# Calculated maximum atomic spin moment and work function of films with (001) faces

We report here the maximum atomic spin moment and work function of 8 films with (001) faces. Each value comes from a PBEsol calculation run in Quantum ESPRESSO 7.5.

```
crystal        crystal structure                     film  max. spin moment of an atom (μB)  work function (eV)
Fe2Co(001)                  Fmmm                   17.8 Å                               2.7                4.95
FeCo2(001)                I4/mmm                   10.6 Å                               2.5                4.71
Fe2CoO3(001)              I4/mmm                   19.0 Å                               3.4                3.86
CoIr(001)                   C2/m                   12.9 Å                               1.7                5.18
SrCaCuO4(001)                  –  12 Å, Ca at the surface                               0.0                4.52
MgNiO2(001)                    –   8 Å, Ni at the surface                               1.3                4.66
CrO2(001)                      –    7 Å, O at the surface                               2.0                5.93
FeB(001)                       –    7 Å, B at the surface                               1.6                5.12
```

The maximum atomic spin moment ranges from 0.0 μB for SrCaCuO4(001) to 3.4 μB for Fe2CoO3(001). Comparing the maximum atomic spin moment with the work function across the table reveals no consistent pattern. Crystals that contain cobalt, of which there are 4, show a mean maximum atomic spin moment of 2.6 μB, while the other crystals average 1.2 μB.